### Table of density and mean nearest-neighbour distance for crystals of three elements

I calculated the density and mean nearest-neighbour distance of 13 crystals of three elements with HSE06, using the unnamed plane-wave code, and put the results in the table below. The mean atomic mass isn't a calculated result. It follows directly from the formula.

```
crystal          structure  density (g/cm³)  mean atomic mass (u)  mean nearest-neighbour distance (Å)
Mg2V2O7               C2/m              3.3                 23.86                                1.762
B2AsN                P-4m2              4.9                 27.64                                1.772
CaZrF6               Fm-3m              2.6                 30.66                                2.041
YVO4                I4_1/a              4.8                 33.97                                1.816
SrVO3     cubic perovskite              5.6                 37.31                                2.062
Al3Ni4Ge             Im-3m              6.8                 48.54                                2.484
Y3ScO                Pm-3m              4.7                 65.53                                2.644
MgZn3Se4                Cm              4.6                 67.04                                2.480
PdTeSe                P3m1              7.9                104.33                                2.601
MnCdTe2              P-4m2              5.2                105.64                                2.789
PdPt3Se8               R-3              9.3                110.29                                2.508
PtIrSi2             Pmc2_1             12.7                110.87                                2.394
Lu2SnTe              I-42d              6.2                149.06                                2.940
```

I see a tendency for a larger mean nearest-neighbour distance to come with a higher mean atomic mass, with a few entries that don't follow it. It doesn't hold for every pair. For Y3ScO I get a mean nearest-neighbour distance of 2.644 Å and a mean atomic mass of 65.53 u, for PtIrSi2 a mean nearest-neighbour distance of 2.394 Å and a mean atomic mass of 110.87 u, so Y3ScO has the larger mean nearest-neighbour distance but its mean atomic mass is lower. Of all the entries, Lu2SnTe comes out with the largest mean nearest-neighbour distance (2.940 Å), while the smallest mean nearest-neighbour distance belongs to Mg2V2O7 (1.762 Å).